The density and mean nearest-neighbour distance of 10 crystals of three elements appear in the table that follows. They come from calculations with PBEsol, carried out in the unnamed plane-wave code. Unlike the other columns, the mean atomic mass needs no calculation beyond the formula itself.

| crystal | structure | density (g/cm³) | mean atomic mass (u) | mean nearest-neighbour distance (Å) |
|---|---|---|---|---|
| HfTi3O8 | Amm2 | 5.6 | 37.51 | 1.880 |
| MoTe3O12 | P4/m | 5.4 | 41.92 | 1.899 |
| TaRuO4 | Pmn2_1 | 8.6 | 57.67 | 1.927 |
| ZrCuN2 | P3m1 | 6.5 | 45.70 | 1.999 |
| Zn3CdS4 | Amm2 | 4.2 | 54.60 | 2.333 |
| CrReSe6 | P4/m | 6.4 | 89.00 | 2.369 |
| Nb3P2C | R32 | 6.9 | 58.78 | 2.414 |
| Ni8PtRu3 | C2/m | 11.6 | 80.65 | 2.504 |
| Al3Ga2Sb5 | C2 | 4.8 | 82.92 | 2.653 |
| La5Si5I3 | C2/m | 5.5 | 93.51 | 2.850 |

The mean nearest-neighbour distance is largest for La5Si5I3 (2.850 Å) and smallest for HfTi3O8 (1.880 Å). The mean atomic mass and the mean nearest-neighbour distance broadly rise together: the crystals with a higher mean atomic mass are, for the most part, those with a larger mean nearest-neighbour distance. Compare CrReSe6 with Ni8PtRu3: CrReSe6 has the higher mean atomic mass, 89.00 u as against 80.65 u, and yet its mean nearest-neighbour distance (2.369 Å) is smaller than that of Ni8PtRu3 (2.504 Å). A near match in mean atomic mass between TaRuO4 and Nb3P2C (57.67 u against 58.78 u) does not carry over to the mean nearest-neighbour distance, which is 1.927 Å for TaRuO4 and 2.414 Å for Nb3P2C.